On the change in volume per atom, density of states near the Fermi level and distance to the site's neighbours of point defects in crystals that contain tantalum

Using VASP with r2SCAN, we computed change in volume per atom, density of states near the Fermi level and distance to the site's neighbours for 19 point defects in crystals that contain tantalum. The values follow.

```
crystal,crystal structure,defect,change in volume (%),DOS within 0.4 eV of the Fermi level (states/eV per atom),mean distance to neighbours (Å)
Ta3NbSi4C8,P3m1,25% Sb,11.19,0.248,2.4630
TaNb2CN2,P3m1,25% Bi,9.42,0.465,2.7882
Ta2N,P-31m,16.7% Sb,6.06,0.320,2.5967
TiTa2Nb3C6,Pm,8.33% Cl,4.39,0.303,2.5009
TaMo5,Cmmm,10% Pb,3.70,0.578,2.8310
TaNbN,P31m,16.7% Sb,2.87,0.364,2.5693
TaC,P6_3mc,"P-doped, cell of 32 atoms",2.79,0.408,2.3878
Ta,bcc,6.25% Y,2.68,1.281,2.9842
TaWCN,Pmm2,12.5% Bi,2.35,0.151,2.4071
TiTaSi2,R-3m,25% Zr,1.98,0.479,2.6351
Hf2Ta2NbC5,R-3m,20% B,1.67,0.256,2.2824
Ta4NbVC4,C2/m,12.5% Zr,1.54,0.314,2.2527
TiTaAl4,Amm2,16.7% Zr,1.21,0.388,2.8711
TaBiSN2,P-6m2,25% Pb,0.77,0.219,2.3967
Ta2NbRu9,Cmmm,5.56% Pt,0.33,0.997,2.7635
Hf2Ta3C5,I4/mmm,20% O,0.24,0.381,2.3005
TaNb4N5,Cm,10% O,0.18,0.148,2.2502
Zr2TaNbN4,Pmm2,"Ti-doped, cell of 32 atoms",-0.51,0.348,2.2041
Hf3Ta2NbC6,Pmm2,16.7% N,-0.89,0.271,2.2673
```

With 1.281 states/eV per atom, Ta with 6.25% Y tops the table in density of states near the Fermi level. At the bottom is TaNb4N5 with 10% O, with 0.148 states/eV per atom. Broadly, a crystal with a larger distance to the site's neighbours also has a higher density of states near the Fermi level.

An exception: TaWCN with 12.5% Bi has the larger distance to the site's neighbours (2.4071 Å against 2.2041 Å for Ti-doped Zr2TaNbN4) but a lower density of states near the Fermi level (0.151 states/eV per atom against 0.348 states/eV per atom). The distance to the site's neighbours of TaNb2CN2 with 25% Bi (2.7882 Å) is close to that of Ta2NbRu9 with 5.56% Pt (2.7635 Å), while the densities of states near the Fermi level differ clearly (0.465 states/eV per atom and 0.997 states/eV per atom).